This entry collects longitudinal speed of sound and transverse speed of sound for 17 crystals of three elements. The values come from PBEsol calculations carried out in VASP 6.6.1. The mean atomic mass is not a calculated result but follows directly from the formula.

```
crystal             mean atomic mass (u)  longitudinal speed of sound (km/s)  transverse speed of sound (km/s)
HgCN2 (R-3m)                       60.15                                 3.8                             1.277
BaSr2Hg3 (P-3m1)                  152.39                                 2.6                             1.439
Cd4HgSe5 (I-4m2)                  104.51                                 3.4                             1.575
In2SbAs (Pmn2_1)                  106.58                                 3.7                             2.011
ZnBeTe2 (Pmc2_1)                   82.40                                 4.2                             2.358
Hf2Ni3S2 (R-3m)                    85.31                                 4.9                             2.426
La3AlP (Pm-3m)                     94.94                                 4.4                             2.460
Zn2RhRu (Heusler)                  83.69                                 5.3                             2.612
Ga4SbAs3 (P6_3mc)                  78.18                                 4.6                             2.653
CaPd2P2 (Fmmm)                     62.97                                 5.6                             2.880
Mg3Zn2Se5 (I4/mmm)                 59.85                                 5.0                             2.921
Sc4SbAs3 (Pm-3m)                   65.79                                 5.4                             3.102
BeMoO4 (I-4)                       28.16                                 7.1                             3.388
SrCaO2 (P4/mmm)                    39.92                                 6.7                             3.962
HfTaC2 (P4/nmm)                    95.87                                 6.6                             3.999
CoAsS (P2_13)                      55.30                                 6.9                             4.232
Ca3SiO (Pm-3m)                     32.86                                 7.2                             4.485
```

Crystals with a higher longitudinal speed of sound generally have a higher transverse speed of sound as well, though not without exception. Compare HgCN2 and Cd4HgSe5: the longitudinal speed of sound is higher for HgCN2 (3.8 km/s as opposed to 3.4 km/s), yet the transverse speed of sound of HgCN2 is lower, at 1.277 km/s against 1.575 km/s. Averaged over the 3 crystals that contain mercury, the transverse speed of sound is 1.430 km/s, compared with 3.106 km/s for the others. In terms of transverse speed of sound, Ca3SiO comes top with 4.485 km/s and HgCN2 bottom with 1.277 km/s.